Films that contain zinc, calculated electron affinity, ionisation energy, surface energy and mean nearest-neighbour distance

Listed are 9 films that contain zinc with their electron affinity, ionisation energy, surface energy and mean nearest-neighbour distance, all computed at the PBEsol level in GPAW.

| crystal | crystal structure | film | electron affinity (eV) | ionisation energy (eV) | surface energy (J/m²) | mean nearest-neighbour distance (Å) |
|---|---|---|---|---|---|---|
| ZnTe(110) | zinc blende | 4.3 Å | 3.03 | 5.4 | 0.288 | 2.55 |
| Zn5SeS4(100) | Imm2 | 3.8 Å | 3.28 | 6.0 | 0.411 | 2.25 |
| NaZnAs(100) | P4/nmm | 6.2 Å | 3.58 | 3.7 | 0.586 | 2.64 |
| Zn2TeSe(11-20) | R3m | 8.3 Å | 3.67 | 5.4 | 0.323 | 2.45 |
| ZnCdTe2(110) | I-42d | 11.1 Å | 3.75 | 5.2 | 0.313 | 2.64 |
| Zn2CdS3(110) | Cmc2_1 | 11.7 Å | 3.93 | 6.0 | 0.453 | 2.32 |
| ZnBeTeS(010) | Cm | 5.8 Å | 4.17 | 5.7 | 0.404 | 2.22 |
| ZnHgSeS(11-20) | P3m1 | 6.0 Å | 4.17 | 5.8 | 0.220 | 2.38 |
| Zn3CdO4(11-20) | P3m1 | 4.9 Å | 4.63 | 6.0 | 0.929 | 1.92 |

Ionisation energy and mean nearest-neighbour distance tend to run opposite ways: a higher ionisation energy mostly means a smaller mean nearest-neighbour distance. Zn2CdS3(110) is an exception: its ionisation energy is higher than that of ZnBeTeS(010) (6.0 eV against 5.7 eV), yet its mean nearest-neighbour distance is larger (2.32 Å against 2.22 Å).